### Computed defect formation energy and gap between filled and empty levels, point defects in crystals that contain selenium

The table lists defect formation energy and gap between filled and empty levels for 11 point defects in crystals that contain selenium, calculated with PBEsol in GPAW 26.7.0.

```
crystal      crystal structure                                                              defect  defect formation energy (eV)  gap between filled and empty levels (eV)
PtSnSe4                      –                                 Sn vacancy, sheet, cell of 35 atoms                          4.16                                      0.09
BaAl2Se2S2                Cccm                                        Se vacancy, cell of 41 atoms                          3.18                                      2.14
MoSeS                        –                                  S vacancy, sheet, cell of 35 atoms                          3.12                                      1.03
MgCd3Te2Se2                 Pm                         Se vacancy (next to 4 Cd), cell of 31 atoms                          2.73                                      1.12
Pt2TeSe3                     –         Pt vacancy (next to 3 Se and 3 Te), sheet, cell of 23 atoms                          2.33                                      0.00
FeSbSe3                     R3                                   Sb interstitial, cell of 31 atoms                          1.18                                      0.00
BiSb3Te3Se3                  –  Se-on-Sb antisite (next to 3 Se and 3 Te), sheet, cell of 20 atoms                          1.17                                      0.00
Al2GaInSe6                  R3                                    H interstitial, cell of 31 atoms                          1.11                                      0.00
ZrSeF2                  P4/mmm                                   Se interstitial, cell of 33 atoms                          0.08                                      0.63
Cd2SeS                    P3m1                                  S-on-Se antisite, cell of 36 atoms                         -0.16                                      0.68
ZnCdTeSe                   R3m                                 Se-on-Te antisite, cell of 28 atoms                         -0.37                                      0.68
```

The defect formation energy and the gap between filled and empty levels show no clear relation in this table. Of the entries, 3 contain sulfur. Their gap between filled and empty levels averages 1.28 eV, that of the others 0.32 eV.

Defect energies are for neutral defects, with atoms exchanged with the pure elements.